### Calculated minimum direct gap, electron affinity and ionisation energy for films that contain gallium

Calculations with revPBE in SIESTA gave the minimum direct gap, electron affinity and ionisation energy of the 10 films that contain gallium listed here. The crystal structures had been relaxed with PBE before these calculations.

| crystal | crystal structure | film | minimum direct gap (eV) | electron affinity (eV) | ionisation energy (eV) |
|---|---|---|---|---|---|
| Ga2O3(0001) | R-3c | 9.1 Å | 2.77 | 3.99 | 6.7 |
| GaN(10-10) | wurtzite | 8.4 Å | 1.72 | 3.78 | 5.4 |
| Ga3AsP2(010) | Imm2 | 11.8 Å | 1.57 | 3.89 | 5.0 |
| Al3GaPN3(11-20) | P3m1 | 6.6 Å | 1.30 | 3.51 | 4.8 |
| Al2GaAs3(100) | I-4m2 | 6.1 Å | 0.67 | 4.69 | 5.1 |
| BaCaGa4P4(11-20) | P-3m1 | 7.9 Å | 0.64 | 2.69 | 2.9 |
| Al4GaAs2P3(100) | Imm2 | 5.9 Å | 0.61 | 4.86 | 5.3 |
| Ga3Sb2As(11-20) | P3m1 | 6.4 Å | 0.59 | 4.28 | 4.6 |
| Ga2SbAs(11-20) | R3m | 6.3 Å | 0.55 | 4.36 | 4.6 |
| AlGa2Sb2As(11-20) | P3m1 | 6.5 Å | 0.47 | 4.40 | 4.7 |

Ga2O3(0001) had the largest minimum direct gap in the table (2.77 eV), and AlGa2Sb2As(11-20) had the smallest minimum direct gap (0.47 eV). A larger minimum direct gap generally went together with a higher ionisation energy. Al3GaPN3(11-20) and Al4GaAs2P3(100) did not follow this tendency. Al3GaPN3(11-20) had the larger minimum direct gap of the two (1.30 eV against 0.61 eV), but its ionisation energy of 4.8 eV was lower than the 5.3 eV of Al4GaAs2P3(100).